Calculated density and mean nearest-neighbour distance for crystals of three elements

I calculated the density and mean nearest-neighbour distance of 13 crystals of three elements with PET-OMat-S+D3(BJ). The program used was UPET 0.3.1. The results are collected in the table. The mean atomic mass follows from the formula alone. No calculation was needed for it.

```
crystal   structure  mean atomic mass (u)  density (g/cm³)  mean nearest-neighbour distance (Å)
Hg4Se3S       P-43m                   134             7.78                                2.616
Zn3CdTe4       Pmm2                   102             5.73                                2.660
CeAg2As2      P-3m1                   101             7.89                                2.699
TaCu3Se4      P-43m                    86             6.63                                2.434
GaAuCl4        C2/m                    68             4.78                                2.434
Zn5Te2S3         C2                    68             4.98                                2.396
AlBAs2        P-4m2                    47             4.32                                2.217
BeBrCl         Ima2                    41             2.83                                2.080
CaCu2O2    I4_1/amd                    40             5.18                                1.933
K4NaCl5        C2/m                    36             2.06                                3.002
Al2GaN3        P3m1                    28             4.25                                1.899
B6PN5         P-6m2                    14             2.24                                1.532
AlB7N8        P-6m2                    13             2.19                                1.507
```

The columns for mean nearest-neighbour distance and mean atomic mass show a trend. The mean atomic mass mostly increases as the mean nearest-neighbour distance increases. One exception can be seen when K4NaCl5 is compared with TaCu3Se4. K4NaCl5 has the larger mean nearest-neighbour distance, 3.002 Å against 2.434 Å. But its mean atomic mass is lower, 36 u against 86 u.